## Crystals of space group P-3m1, computed density and mean nearest-neighbour distance

Listed here are 12 crystals of space group P-3m1 together with their density and mean nearest-neighbour distance, each calculated with PBE in VASP.

```
crystal     density (g/cm³)  mean nearest-neighbour distance (Å)
VWN2                  11.48                                2.112
TiAu                  11.47                                2.791
VWAs2                 10.11                                2.517
HfAlN2                 9.32                                2.141
NbRu2N3                9.26                                2.133
ZrCu2P2                5.96                                2.384
BaSr2Ti3O9             5.30                                2.145
CaZn2Sb2               5.26                                2.822
Rb2PtC2                4.76                                2.189
Al2GaInSe6             4.71                                2.546
Na2AlGaO4              3.53                                2.029
MgAl2C2                2.93                                2.111
```

The largest mean nearest-neighbour distance in the table belongs to CaZn2Sb2, at 2.822 Å. The smallest belongs to Na2AlGaO4, at 2.029 Å. No clear relation between the density and the mean nearest-neighbour distance is apparent in this table. For VWN2 and TiAu the density is 11.48 g/cm³ and 11.47 g/cm³, nearly equal, whereas the mean nearest-neighbour distance is clearly different, 2.112 Å and 2.791 Å.